# Table of substitution energy, change in volume per atom and distance to the site's neighbours for point defects in crystals that contain oxygen

The values of substitution energy, change in volume per atom and distance to the site's neighbours in this table are calculated, not measured. They come from LDA runs in SIESTA for 9 point defects in crystals that contain oxygen.

\begin{tabular}{lrrrrr}
\hline
crystal & crystal structure & defect & substitution energy (eV) & change in volume (\%) & mean distance to neighbours (Å) \\
\hline
Sr2HfSnO6 & I4/m & Al-doped, cell of 40 atoms & -1.85 & -1.96 & 1.935 \\
WO3 & Pmmn & Nb-doped, −1\% biaxial strain in the (100) plane, cell of 32 atoms & 0.11 & 0.80 & 1.954 \\
GeSn3O8 & Immm & Ga-doped, cell of 24 atoms & 1.17 & -1.98 & 1.995 \\
Ba2AlSbO6 & Fm-3m & Cd-doped, cell of 40 atoms & 7.04 & 4.43 & 2.114 \\
Mg4GeSnO8 & P3m1 & Zn-doped, cell of 28 atoms & 3.03 & -0.35 & 2.186 \\
SnO2 & Cmmm & Bi-doped, +1\% biaxial strain in the (110) plane, cell of 24 atoms & 2.73 & 1.58 & 2.187 \\
CdSn5O6 & Pmm2 & N-doped, cell of 24 atoms & 3.24 & 1.30 & 2.198 \\
MgWO4 & P2/c & Se-doped, cell of 24 atoms & 5.99 & 9.43 & 2.297 \\
Bi2BrClO2 & P4mm & Pb-doped, cell of 24 atoms & 1.32 & 0.40 & 2.359 \\
\hline
\end{tabular}

Crystals with a larger change in volume per atom mostly have a higher substitution energy as well. The tendency has exceptions. Compare Nb-doped WO3 with Zn-doped Mg4GeSnO8. The change in volume per atom of Nb-doped WO3 is larger, at 0.80 % versus -0.35 %. Its substitution energy, at 0.11 eV versus 3.03 eV, is lower all the same. Cd-doped Ba2AlSbO6 has the highest substitution energy in the table, at 7.04 eV. Al-doped Sr2HfSnO6 has the lowest, at -1.85 eV. Each defect is neutral. The pure elements serve as the source and sink of atoms in the energies.